# Calculated minimum direct gap and effective electron mass of crystals that contain bismuth

The entries of the following table give the minimum direct gap and effective electron mass of 15 crystals that contain bismuth, as computed with PBEsol in GPAW. The crystal structures were not relaxed with the method used for the properties but, in a preceding step, with PBE. Of the quantities in the table, the mean atomic mass is the one that follows from the formula rather than from a calculation.

| crystal | mean atomic mass (u) | minimum direct gap (eV) | electron mass (mₑ) |
|---|---|---|---|
| Ba2NaLiBi2 (P-62m) | 120.42 | 0.4 | 0.07 |
| GaIn2BiSe6 (R3) | 98.22 | 0.9 | 0.22 |
| ScAlBi2O6 (P-6m2) | 58.59 | 1.5 | 0.29 |
| LaAl2BiO6 (R32) | 49.78 | 2.7 | 0.32 |
| AlGaBi2O6 (R-3) | 61.07 | 2.6 | 0.37 |
| LaAl2BiO6 (P4/mmm) | 49.78 | 3.1 | 0.40 |
| LaAl2BiO6 (P-3m1) | 49.78 | 2.4 | 0.45 |
| Ba2TaBiO6 (R-3) | 76.06 | 2.5 | 0.48 |
| LiBiO3 (R-3c) | 52.78 | 0.7 | 0.52 |
| ScAlBi2O6 (R3) | 58.59 | 2.9 | 0.55 |
| ScGaBi2O6 (R3) | 62.86 | 3.1 | 0.61 |
| ScAl2BiO6 (R3) | 40.39 | 3.0 | 0.62 |
| Bi2AsPO8 (C2) | 54.32 | 3.4 | 0.88 |
| Li2BiAsF12 (P-1) | 32.86 | 2.6 | 1.94 |
| LiZrTiBiO6 (Cm) | 45.10 | 3.1 | 2.33 |

At 3.4 eV, the minimum direct gap of Bi2AsPO8 is largest among these crystals, and at 0.4 eV, that of Ba2NaLiBi2 is smallest. On the whole, the effective electron mass follows the minimum direct gap, with crystals of larger minimum direct gap mostly showing a larger effective electron mass. Comparing LaAl2BiO6 (P4/mmm) with Li2BiAsF12 shows a departure from the tendency: LaAl2BiO6 (P4/mmm) has the larger minimum direct gap (3.1 eV versus 2.6 eV) but the smaller effective electron mass (0.40 mₑ versus 1.94 mₑ). Taking the 12 crystals that contain oxygen as one group, their mean minimum direct gap comes to 2.6 eV, against 1.3 eV for all other crystals in the table.